Each of the 10 crystals of four elements in the table has its band gap, formation energy, refractive index and volume per atom listed, as calculated with r2SCAN in the unnamed code.

| crystal | structure | band gap (eV) | formation energy (eV/atom) | long-wavelength refractive index | volume per atom (Å³) |
|---|---|---|---|---|---|
| K2TaNbO6 | Fm-3m | 2.243 | -2.847 | 2.3 | 12.7 |
| Ba2ZrTiO6 | Fm-3m | 2.809 | -3.505 | 2.3 | 13.7 |
| ThPbI5Br | Cc | 2.829 | -1.402 | 2.2 | 45.0 |
| ThPbI2Br4 | Cc | 3.259 | -1.615 | 2.1 | 40.6 |
| Th2Pb2IBr11 | P1 | 3.474 | -1.723 | 2.0 | 38.3 |
| HfSi3Ge2N8 | Cc | 3.545 | -0.919 | 2.2 | 12.1 |
| ThZrTiO6 | Cm | 3.691 | -3.711 | 2.1 | 13.8 |
| YScNb2O8 | I-4 | 3.974 | -3.388 | 2.2 | 11.6 |
| MgAlGaO4 | Cm | 3.983 | -2.797 | 1.8 | 9.8 |
| Mg2Al3GaO8 | Cm | 4.849 | -2.982 | 1.8 | 9.6 |

The largest band gap in the table belongs to Mg2Al3GaO8, at 4.849 eV. At the other end is K2TaNbO6, with 2.243 eV. Crystals with a higher refractive index mostly have a smaller band gap. An exception appears with YScNb2O8 (refractive index 2.2, band gap 3.974 eV) and Th2Pb2IBr11 (refractive index 2.0, band gap 3.474 eV): the crystal with the higher refractive index, YScNb2O8, has the larger band gap.